The table lists the surface energy and mean nearest-neighbour distance of 6 films with (0001) faces that contain silver, which we calculate with PET-OMat-S in UPET.

<table>
<tr><th>crystal</th><th>crystal structure</th><th>film</th><th>surface energy (J/m²)</th><th>mean nearest-neighbour distance (Å)</th></tr>
<tr><td>Ag(0001)</td><td>R-3m</td><td>21.3 Å</td><td>0.69</td><td>2.93</td></tr>
<tr><td>LiAg2(0001)</td><td>P-3m1</td><td>6.9 Å</td><td>0.53</td><td>2.73</td></tr>
<tr><td>Li2AgP(0001)</td><td>P6_3/mmc</td><td>15.2 Å</td><td>0.44</td><td>2.52</td></tr>
<tr><td>Ag3As(0001)</td><td>P6_3/mmc</td><td>7.2 Å</td><td>0.56</td><td>2.92</td></tr>
<tr><td>Ag2Au(0001)</td><td>CdI2 type</td><td>7.2 Å</td><td>0.80</td><td>2.94</td></tr>
<tr><td>AlAg(0001)</td><td>R-3m</td><td>9.0 Å</td><td>0.84</td><td>2.74</td></tr>
</table>

We see surface energy and mean nearest-neighbour distance move together in most rows: a crystal with a higher surface energy usually has a larger mean nearest-neighbour distance. The tendency does not hold for AlAg(0001) and Ag(0001). Although AlAg(0001) has the higher surface energy of the two, 0.84 J/m² against 0.69 J/m², its mean nearest-neighbour distance of 2.74 Å is smaller than the 2.93 Å of Ag(0001). Of all entries, AlAg(0001) shows the highest surface energy (0.84 J/m²) and Li2AgP(0001) the lowest surface energy (0.44 J/m²).